Crystals that contain titanium and their calculated densities of states near the Fermi level

For 8 crystals that contain titanium the table gives densities of states near the Fermi level. The numbers were calculated with WC, run in Elk. Before these calculations, the structures had been relaxed with r2SCAN. No calculation is needed for the mean atomic mass, since the formula fixes it.

| crystal | structure | DOS within 0.2 eV of the Fermi level (states/eV per atom) | mean atomic mass (u) |
|---|---|---|---|
| TiWGe | P-62m | 0.88 | 101.45 |
| Ti3Sb | Pm-3n | 1.70 | 66.34 |
| Ti3WSi2Ge2 | Pmm2 | 0.52 | 66.11 |
| Ti2Cu3Ag | P3m1 | 0.85 | 65.71 |
| TiTaAl3Co | Amm2 | 0.45 | 61.45 |
| LaTiSO2 | P4/mmm | 0.39 | 50.17 |
| ZrTi2N3 | I4/mmm | 0.39 | 38.16 |
| TiAl3 | Pmmm | 0.55 | 32.20 |

A higher mean atomic mass usually comes with a higher density of states near the Fermi level here, with some exceptions. Take TiTaAl3Co and TiAl3: the mean atomic mass is higher for TiTaAl3Co (61.45 u against 32.20 u), but the density of states near the Fermi level is lower (0.45 states/eV per atom against 0.55 states/eV per atom). The mean atomic mass barely separates Ti3Sb (66.34 u) from Ti2Cu3Ag (65.71 u). The density of states near the Fermi level does: 1.70 states/eV per atom against 0.85 states/eV per atom.

One limit of these calculations is that they do not show whether the crystals can be made. Some of them are purely on paper.